**Results for point defects in crystals that contain thorium: maximum atomic spin moment, distance to the site's neighbours and change in volume per atom**

This entry records maximum atomic spin moment, distance to the site's neighbours and change in volume per atom of 6 point defects in crystals that contain thorium. The values were calculated with r2SCAN, using the unnamed code.

```
crystal    crystal structure                      defect  max. spin moment of an atom (μB)  mean distance to neighbours (Å)  change in volume (%)
ThFe3                   R-3m                    16.7% Hf                             2.753                            3.071                  -2.4
ThFe2            cubic Laves                      25% Hf                             2.504                            3.059                  -4.1
ThWB4                   Cmmm  Fe-doped, cell of 24 atoms                             2.742                            2.442                  -0.8
ThHf2O6                P-31m                     16.7% N                             0.661                            2.258                   2.2
ThTi2O6                 C2/c                      25% In                             0.449                            2.147                   3.6
Th2SiGeO8              I-4m2   B-doped, cell of 48 atoms                             0.172                            1.489                  -2.0
```

The distance to the site's neighbours ranged from 1.489 Å for B-doped Th2SiGeO8 to 3.071 Å for ThFe3 with 16.7% Hf. In most pairs of crystals, the one with the larger distance to the site's neighbours also had the larger maximum atomic spin moment. ThFe2 with 25% Hf and Fe-doped ThWB4 did not fit the tendency. ThFe2 with 25% Hf had the larger distance to the site's neighbours, 3.059 Å against 2.442 Å, and still the smaller maximum atomic spin moment, 2.504 μB against 2.742 μB. Of the crystals listed, 3 contain oxygen. Their mean distance to the site's neighbours was 1.965 Å, that of the others 2.857 Å.